Here 13 nitrogen-doped crystals that contain oxygen are set side by side by their distance to the site's neighbours, change in volume per atom, substitution energy and gap between filled and empty levels. Every value was computed with PBEsol using VASP.

```
crystal    crystal structure                                                             defect  mean distance to neighbours (Å)  change in volume (%)  substitution energy (eV)  gap between filled and empty levels (eV)
RbTlO                 P4/nmm                                          N-doped, cell of 24 atoms                           2.0306                -1.767                      4.83                                      0.43
BiSbO4                  Cmmm                                          N-doped, cell of 24 atoms                           2.0142                -0.523                      4.19                                      0.00
Mg4ZnO5                 R-3m                                          N-doped, cell of 40 atoms                           2.1114                 0.332                      5.03                                      0.00
GaInO3                   R32                                          N-doped, cell of 40 atoms                           1.9773                 0.414                      4.67                                      0.51
La2O3                 P6/mmm  N-doped, +2% biaxial strain in the (0001) plane, cell of 30 atoms                           2.5160                 0.422                      5.41                                      0.32
MgTiO3                  C2/m                                          N-doped, cell of 30 atoms                           1.9697                 0.446                      5.50                                      0.71
La2TaNbO8                 C2                                          N-doped, cell of 24 atoms                           1.9838                 0.448                      5.18                                      0.49
LiInO2                  R-3m                                          N-doped, cell of 28 atoms                           2.2780                 0.585                      5.04                                      0.28
BaZrO3                I4/mcm                                          N-doped, cell of 30 atoms                           2.1577                 0.619                      5.47                                      0.00
LiAsO3                   R-3                                          N-doped, cell of 40 atoms                           1.9527                 0.650                      4.65                                      1.11
HfO2                P4_2/nmc                                          N-doped, cell of 24 atoms                           2.0752                 0.715                      5.59                                      0.17
Si3GeO8                 Cmmm                                          N-doped, cell of 24 atoms                           1.8414                 0.811                      4.59                                      0.40
YNbSi2O8                 I-4                                          N-doped, cell of 24 atoms                           1.7445                 0.842                      4.69                                      0.86
```

The distance to the site's neighbours and the gap between filled and empty levels tend to pull in opposite directions: where the distance to the site's neighbours is larger, the gap between filled and empty levels is usually smaller. N-doped La2O3 and N-doped BiSbO4 go against the tendency: N-doped La2O3 has the larger distance to the site's neighbours of the two (2.5160 Å against 2.0142 Å), while its gap between filled and empty levels is larger (0.32 eV against 0.00 eV). The defects considered here are neutral, and their energies refer to atoms exchanged with the pure elements.